This table holds calculated band gaps for 11 crystals that contain scandium. The method was PBE, and the program SIESTA. Before these calculations, the structures were relaxed with PBEsol, which is not the method used here. Mean atomic masses follow from the formulas alone and are not part of the computed results.

```
crystal     structure  mean atomic mass (u)  band gap (eV)
LaScIn6        P4/mmm                109.10           0.00
ScGa3      Cu3Au type                 63.53           0.00
Y6ScAlN8         C2/m                 44.84           0.16
Sc2InN3          Immm                 41.13           1.12
KScZr2O6         Amm2                 36.25           3.40
NaScZr2O6      P4/mmm                 34.64           1.71
YSc4N5         I4/mmm                 33.88           0.00
Sc4AlN5          C2/m                 27.68           0.18
Sc3Al2N5         C2/m                 25.89           0.45
ScAl3N4         Pm-3m                 22.74           2.01
ScB2           P6/mmm                 22.19           0.00
```

Within this set, the mean atomic mass gives no clear indication of the band gap.